## Results for sheets that contain sulfur: electron affinity, ionisation energy and band gap

For 8 sheets that contain sulfur, the table gives the electron affinity, ionisation energy and band gap. The values come from calculations with LDA, carried out in CP2K 2026.2.

| crystal | form | electron affinity (eV) | ionisation energy (eV) | band gap (eV) |
|---|---|---|---|---|
| TiS3 | single layer | 5.2 | 5.373 | 0.15 |
| As2Te2S | 3 layers | 4.2 | 4.924 | 0.74 |
| LaBiS2O | single layer | 4.6 | 5.384 | 0.75 |
| ZrS2 | 3 layers | 5.7 | 6.496 | 0.78 |
| Bi4Se5S | single layer | 5.1 | 5.938 | 0.80 |
| AlS | single layer | 3.6 | 5.386 | 1.75 |
| GaIn2S3 | single layer | 4.4 | 6.478 | 2.10 |
| Al2GaSe2S | single layer | 3.9 | 5.996 | 2.11 |

The ionisation energy and the band gap mostly rise together in this table. Compare ZrS2 with AlS. The ionisation energy is 6.496 eV for ZrS2 and 5.386 eV for AlS. The band gap, however, is 0.78 eV for ZrS2 and 1.75 eV for AlS, so it is smaller for ZrS2. Similar ionisation energies need not mean similar band gaps. For LaBiS2O and AlS the ionisation energy is 5.384 eV and 5.386 eV, while the band gap is 0.75 eV and 1.75 eV.